## Volume per atom and density of crystals that contain carbon, calculated values

For this sheet I ran r2SCAN calculations in the unnamed code on 8 crystals that contain carbon. The table gives the resulting volume per atom and density. I did not calculate the mean atomic mass. It is fixed by the chemical formula alone.

```
crystal,volume per atom (Å³),density (g/cm³),mean atomic mass (u)
Ir4C (Pm-3m),13.2,19.627,156.2
ScRh3C (Pm-3m),13.5,9.011,73.1
V2Ge2SnC (I-4m2),18.0,5.812,63.0
Zr3C2 (R-3c),15.5,6.385,59.5
Ti3Nb3Al2C4 (P-3m1),13.0,5.565,43.7
Sc3GeC2 (P6_3/mmc),15.5,4.121,38.6
Ti2C (CdI2 type),13.3,4.491,35.9
Si2GeC (P6_3mc),15.2,3.835,35.2
```

Crystals with a higher density mostly have a higher mean atomic mass as well. Not every pair follows this. For Zr3C2 the density is 6.385 g/cm³ and for V2Ge2SnC it is 5.812 g/cm³, so Zr3C2 has the higher density, yet the mean atomic mass of Zr3C2, 59.5 u, is lower than that of V2Ge2SnC, 63.0 u.

V2Ge2SnC is less dense than Zr3C2 although its atoms are heavier, because they take up more room: 18.0 Å³ per atom against 15.5 Å³. The density ranges from 3.835 g/cm³ for Si2GeC up to 19.627 g/cm³ for Ir4C. Averaged over the 3 crystals that contain germanium, the density is 4.589 g/cm³. The remaining crystals average 9.016 g/cm³.